Minimum direct gap and electron affinity for a set of films with (110) faces

The entries in the table are the minimum direct gap and electron affinity of 7 films with (110) faces, computed with PBEsol in Quantum ESPRESSO 7.5. Before these calculations, the structures were relaxed with a different method, r2SCAN.

\begin{tabular}{lrrrr}
\hline
crystal & crystal structure & film & minimum direct gap (eV) & electron affinity (eV) \\
\hline
NaH(110) & rock salt & 6.8 Å & 3.577 & 1.348 \\
SiO2(110) & C222\_1 & 4.4 Å & 5.618 & 2.753 \\
SrC2(110) & I4/mmm & 14.6 Å & 1.840 & 3.070 \\
NaNO2(110) & Imm2 & 15.2 Å & 2.393 & 3.329 \\
BeS(110) & zinc blende & 20.7 Å & 3.116 & 3.722 \\
AlSb(110) & zinc blende & 8.8 Å & 1.250 & 4.151 \\
AlAs(110) & zinc blende & 14.1 Å & 1.352 & 4.518 \\
\hline
\end{tabular}

As a rule, though not always, a crystal with a larger minimum direct gap has a smaller electron affinity. BeS(110) and SrC2(110) show that the rule can fail. The minimum direct gap is larger for BeS(110) (3.116 eV) than for SrC2(110) (1.840 eV), whereas the electron affinity is larger for BeS(110) (3.722 eV) than for SrC2(110) (3.070 eV). Of the crystals listed, AlAs(110) has the largest electron affinity, 4.518 eV, and NaH(110) the smallest, 1.348 eV.